For 7 crystals of space group P-43m we calculated estimated Vickers hardness and density with PET-MAD-S 1.6+D3(BJ), using UPET, and collected the results in the table.

```json
[
  {"crystal": "Al4AsP3", "estimated Vickers hardness (GPa)": 7, "density (g/cm³)": 2.75},
  {"crystal": "Ga3InP4", "estimated Vickers hardness (GPa)": 7, "density (g/cm³)": 4.38},
  {"crystal": "Al4As3P", "estimated Vickers hardness (GPa)": 6, "density (g/cm³)": 3.43},
  {"crystal": "Al4SbAs3", "estimated Vickers hardness (GPa)": 6, "density (g/cm³)": 3.91},
  {"crystal": "GaIn3P4", "estimated Vickers hardness (GPa)": 5, "density (g/cm³)": 4.67},
  {"crystal": "Ga3InSb4", "estimated Vickers hardness (GPa)": 4, "density (g/cm³)": 5.63},
  {"crystal": "In4SbAs3", "estimated Vickers hardness (GPa)": 3, "density (g/cm³)": 5.67}
]
```

In most pairs, the crystal with the higher estimated Vickers hardness has the lower density. The tendency does not hold for Ga3InP4 and Al4As3P. The estimated Vickers hardness of Ga3InP4 is higher, at 7 GPa against 6 GPa, but its density is higher: 4.38 g/cm³ against 3.43 g/cm³.